Computed effective electron mass, effective hole mass and band gap of selected crystals of three elements

The table lists the effective electron mass, effective hole mass and band gap of 10 crystals of three elements, as calculated at the PBEsol level with VASP.

```
crystal              electron mass (mₑ)  hole mass (mₑ)  band gap (eV)
ScCuTe2 (I-42d)                   1.525            1.60          0.955
Zn2Al2O5 (P6_3/mmc)               0.298            1.13          2.047
Bi2Cl5F (I4/mmm)                  0.159            0.11          1.209
Zn3TeSe2 (I-4m2)                  0.085            0.20          0.987
Cd3SeS2 (I-4m2)                   0.086            0.22          0.772
SiGe3O8 (P2/m)                    0.290            1.26          2.205
Li4PH (I4_1/a)                    0.331            1.27          1.075
Hf3TiO8 (I-42m)                   2.932            1.54          3.369
MgZnSe2 (P6_3mc)                  0.126            0.33          1.560
Ga3AlN4 (P-43m)                   0.209            0.47          2.316
```

Crystals with a larger effective hole mass tend to have a larger effective electron mass as well. Not every pair fits. For Cd3SeS2 the effective hole mass is 0.22 mₑ and the effective electron mass is 0.086 mₑ. For Bi2Cl5F they are 0.11 mₑ and 0.159 mₑ. The effective electron mass of Cd3SeS2 is smaller, although its effective hole mass is larger. Of all entries, ScCuTe2 has the largest effective hole mass and Bi2Cl5F the smallest, with 1.60 mₑ and 0.11 mₑ respectively.